Calculated mean nearest-neighbour distance and surface energy for 12 films that contain molybdenum. Method: PET-MAD-S 1.6. Code: UPET.

\begin{tabular}{lrrrr}
\hline
crystal & crystal structure & film & mean nearest-neighbour distance (Å) & surface energy (J/m²) \\
\hline
WMo2(001) & Fmmm & 20.2 Å & 2.70 & 2.97 \\
NbMo(100) & Cmmm & 8.1 Å & 2.69 & 2.93 \\
W3Mo(010) & Immm & 6.8 Å & 2.68 & 3.40 \\
WMo(110) & CsCl type & 9.0 Å & 2.66 & 3.24 \\
NbMo5(010) & Cmmm & 8.9 Å & 2.65 & 2.83 \\
IrMo(100) & Pmma & 13.4 Å & 2.64 & 2.82 \\
PtMo(100) & Pmma & 4.5 Å & 2.58 & 2.29 \\
W3MoSi8(010) & Cmmm & 3.9 Å & 2.50 & 2.07 \\
WMoN2(100) & Imm2 & 5.7 Å & 2.09 & 2.03 \\
WMoC(100) & Pca2\_1 & 9.0 Å & 2.07 & 3.30 \\
TaMoN(100) & P4/nmm & 4.6 Å & 2.07 & 3.42 \\
W2MoN3(11-20) & P-6m2 & 4.3 Å & 2.07 & 2.31 \\
\hline
\end{tabular}

In this table, surface energy does not track mean nearest-neighbour distance in any visible way. Close in mean nearest-neighbour distance, not in surface energy. WMoN2(100): 2.09 Å and 2.03 J/m². TaMoN(100): 2.07 Å and 3.42 J/m².